Using VASP with PBEsol, the band gap, formation energy and density were calculated for 11 crystals that contain oxygen, and the results are collected below.

| crystal | structure | band gap (eV) | formation energy (eV/atom) | density (g/cm³) |
|---|---|---|---|---|
| In2CO3 | P6_3/mcm | 0.000 | -1.0134 | 5.17 |
| Hf3SnO8 | Pmmm | 1.979 | -3.0855 | 10.15 |
| BaSrW2O6 | Fm-3m | 0.000 | -2.4680 | 8.90 |
| Li2VBiO6 | P4/m | 0.000 | -1.6027 | 5.49 |
| Sr3Ir2O7 | C2/m | 0.000 | -1.8591 | 7.98 |
| InAgO | C2/m | 0.000 | -0.4234 | 7.34 |
| Ca3TaO4 | Pm-3m | 0.000 | -2.4693 | 6.15 |
| Hf3O | R-3c | 0.000 | -1.4690 | 13.75 |
| Sb2PIO | P4/nmm | 0.000 | -0.5412 | 5.43 |
| Ca2NbBiO6 | I4/m | 1.990 | -2.4826 | 5.71 |
| MgZn2CdO4 | I4/mmm | 0.000 | -1.5980 | 6.49 |

A higher formation energy is, for the most part, accompanied by a smaller band gap. Ca2NbBiO6 and Hf3SnO8 run against this tendency. The formation energy of Ca2NbBiO6 is higher (-2.4826 eV/atom against -3.0855 eV/atom), yet its band gap is larger (1.990 eV against 1.979 eV). The highest formation energy in the table belongs to InAgO (-0.4234 eV/atom). The lowest belongs to Hf3SnO8 (-3.0855 eV/atom). BaSrW2O6 and Ca2NbBiO6 have nearly the same formation energy (-2.4680 eV/atom and -2.4826 eV/atom) but clearly different values of band gap (0.000 eV and 1.990 eV).